VASP calculations with rev-vdW-DF2 give the lattice parameters a listed here for 7 crystals of space group P3m1 that contain nitrogen. Mean atomic mass is fixed by the formula, so it is not a result of these calculations.

| crystal | a (Å) | mean atomic mass (u) |
|---|---|---|
| AlH2N | 3.1500 | 10.8 |
| Ga3B3SbN5 | 2.9308 | 36.1 |
| Al3B3P2N4 | 2.9494 | 19.3 |
| Al3B3As2N4 | 2.9217 | 26.6 |
| Al3In3Sb2N4 | 3.2152 | 60.4 |
| Bi4IN | 3.9447 | 162.8 |
| CdSiNCl | 3.1563 | 47.5 |

The largest lattice parameter a belongs to Bi4IN (3.9447 Å), the smallest to Al3B3As2N4 (2.9217 Å). The lattice parameter a and the mean atomic mass tend to rise together: a larger lattice parameter a mostly comes with a higher mean atomic mass. An exception: AlH2N has a larger lattice parameter a than Ga3B3SbN5 (3.1500 Å against 2.9308 Å), while its mean atomic mass is lower (10.8 u against 36.1 u). Split by whether they contain boron, the crystals give mean lattice parameter a values of 2.9340 Å (3 crystals) and 3.3666 Å (the rest).